**Volume per atom, longitudinal speed of sound, formation energy and density across a set of crystals of four elements**

The values in this table were calculated, not taken from elsewhere: volume per atom, longitudinal speed of sound, formation energy and density for 17 crystals of four elements, from BEEF-vdW runs in VASP 6.6.1.

```
crystal      structure  volume per atom (Å³)  longitudinal speed of sound (km/s)  formation energy (eV/atom)  density (g/cm³)
Ti4Pd3PtGe4      P-43m                 17.92                                4.95                     -0.5781            7.694
InCuSeS             Pm                 24.14                                4.09                     -0.4809            4.976
AgHgSCl           Pmma                 28.03                                2.19                     -0.3759            5.569
CaBiAsO6          P312                 13.83                                5.21                     -1.5733            5.603
BaYSe2F         P4/mmm                 27.97                                4.40                     -2.6298            4.787
TiZn2GeO6           R3                 10.35                                7.12                     -1.9544            5.569
NbAlPb2O6        Fm-3m                 12.48                                5.81                     -2.2164            8.385
Sr2Sb2S3O2        C2/m                 22.82                                3.95                     -1.6407            4.423
MgSn3C4N8         R-3m                 15.40                                5.10                     -0.0440            3.643
Ca6SiGeO2       P4/mmm                 21.40                                6.48                     -1.5451            2.895
Ca6SiGeO2        Fm-3m                 21.41                                6.47                     -1.5459            2.895
InTlAg2S4          I-4                 26.61                                3.43                     -0.3239            5.173
Sr2NbAlO6        Fm-3m                 12.18                                7.52                     -3.0914            5.334
Al4Co2RhRu      I4/mmm                 12.67                                6.97                     -0.7537            7.043
AlGaIn2Sb4       P-4m2                 33.90                                3.69                     -0.1158            4.980
Ca2NbAlO6        Fm-3m                 11.65                                8.52                     -3.0396            4.221
BaBiAsO6          P312                 16.22                                4.67                     -1.5922            5.885
```

Ca2NbAlO6 had the highest longitudinal speed of sound in the table (8.52 km/s), and AgHgSCl had the lowest longitudinal speed of sound (2.19 km/s). There was a general tendency for a larger volume per atom to go with a lower longitudinal speed of sound. This did not hold for Ca6SiGeO2 (P4/mmm) compared with CaBiAsO6. With a larger volume per atom of 21.40 Å³ against 13.83 Å³, Ca6SiGeO2 (P4/mmm) still had a higher longitudinal speed of sound, 6.48 km/s against 5.21 km/s. I split the table into the 4 crystals that contain sulfur and the remainder. The mean longitudinal speed of sound was 3.42 km/s for the first group and 5.92 km/s for the second.